### Computed lattice parameter a and density of states near the Fermi level for crystals of space group Imm2 that contain silicon

The lattice parameter a and density of states near the Fermi level below are computed values. We got them with RPBE in SIESTA, for 7 crystals of space group Imm2 that contain silicon. The mean atomic mass is here for reference. It's fixed by the formula, not computed.

```
crystal,mean atomic mass (u),a (Å),DOS within 0.2 eV of the Fermi level (states/eV per atom)
FeNiRuSi6,42.68,3.8659,0.419
CoNiRuSi6,43.02,3.8537,0.411
NiIrRuSi6,57.83,3.9431,0.361
NiPtRuSi6,58.15,3.9507,0.269
Si2C,22.73,3.2655,0.137
SiC,20.05,3.0674,0.130
Si3C,24.07,3.4467,0.110
```

Now compare the mean atomic mass with the lattice parameter a. A higher mean atomic mass mostly comes with a larger lattice parameter a. But look at CoNiRuSi6 and FeNiRuSi6. CoNiRuSi6 has the higher mean atomic mass, 43.02 u against 42.68 u. Yet its lattice parameter a is smaller: 3.8537 Å against 3.8659 Å. Which crystal has the largest lattice parameter a? That's NiPtRuSi6, at 3.9507 Å. The smallest belongs to SiC, at 3.0674 Å.